This table gives the distance to the site's neighbours and substitution energy of 10 arsenic-doped crystals. All values were calculated with MACE-MPA-0 using MACE 0.3.16.

| crystal | crystal structure | defect | mean distance to neighbours (Å) | substitution energy (eV) |
|---|---|---|---|---|
| Si2N2O | Cmc2_1 | As-doped, cell of 30 atoms | 2.279 | 6.906 |
| Ta2O5 | Pbam | As-doped, cell of 28 atoms | 2.543 | 5.484 |
| ZrHfTiN3 | P3m1 | As-doped, cell of 24 atoms | 2.485 | 4.627 |
| NaInS2 | R-3m | As-doped, cell of 28 atoms | 2.840 | 1.684 |
| Cd2SeS | R3m | As-doped, +0.5% biaxial strain in the (0001) plane, cell of 28 atoms | 2.594 | 1.327 |
| GeS | – | As-doped, sheet, cell of 32 atoms | 2.543 | 1.132 |
| Si9Ge | R3m | As-doped, cell of 40 atoms | 2.457 | 0.201 |
| SiGe3 | Cm | As-doped, cell of 36 atoms | 2.500 | 0.042 |
| Si3Sn | R3m | As-doped, +3% biaxial strain in the (0001) plane, cell of 28 atoms | 2.635 | -0.107 |
| Si9Sn | R3m | As-doped, cell of 40 atoms | 2.446 | -0.505 |

In this set, the distance to the site's neighbours is largest for As-doped NaInS2 and smallest for As-doped Si2N2O. For these crystals, knowing the substitution energy says little about the distance to the site's neighbours. Separating the 3 crystals that contain sulfur from the rest gives mean distances to the site's neighbours of 2.659 Å and 2.478 Å, respectively.

Each defect is neutral. Atoms added or removed are exchanged with the pure elements, and the energies are given on that basis.